This table lists the defect formation energy and maximum gap near the Fermi level of 8 point defects in crystals that contain molybdenum, calculated with rev-vdW-DF2 in VASP.

| crystal | crystal structure | defect | defect formation energy (eV) | max. gap near the Fermi level (eV) |
|---|---|---|---|---|
| MoSeS | P-6m2 | Se vacancy, cell of 23 atoms | 2.72 | 0.35 |
| WMoTe3Se | P3m1 | Mo-on-W antisite, cell of 24 atoms | −0.54 | 0.64 |
| WMoTe2S2 | P-6m2 | H interstitial, cell of 25 atoms | 0.20 | 0.37 |
| Mo2TeSe2S | P3m1 | Mo-on-Se antisite (site 1 of 2), cell of 24 atoms | 4.56 | 0.26 |
| MoTeSe | P-6m2 | Te-on-Mo antisite (next to 6 Se), cell of 24 atoms | 4.44 | 0.30 |
| WMo3Te8 | Imm2 | W-on-Mo antisite (site 1 of 2), cell of 24 atoms | 0.60 | 0.74 |
| WMo3SeS7 | Cm | S vacancy (site 6 of 7), cell of 23 atoms | 3.43 | 0.35 |
| W2Mo2TeSe7 | Pm | Se vacancy (site 6 of 7), cell of 23 atoms | 2.96 | 0.54 |

The Mo-on-Se antisite in Mo2TeSe2S shows the highest defect formation energy in the set, 4.56 eV, while the Mo-on-W antisite in WMoTe3Se shows the lowest, −0.54 eV. In general, a higher defect formation energy is accompanied by a smaller maximum gap near the Fermi level, with some exceptions. One case that departs from this is the W-on-Mo antisite in WMo3Te8, whose defect formation energy of 0.60 eV exceeds the −0.54 eV of the Mo-on-W antisite in WMoTe3Se, while its maximum gap near the Fermi level of 0.74 eV is larger than the 0.64 eV of the Mo-on-W antisite in WMoTe3Se. Of the crystals listed, 5 contain tungsten. Their mean defect formation energy is 1.33 eV, against 3.91 eV for the remainder.

Defect energies are given for neutral defects, with atoms exchanged with the pure elements.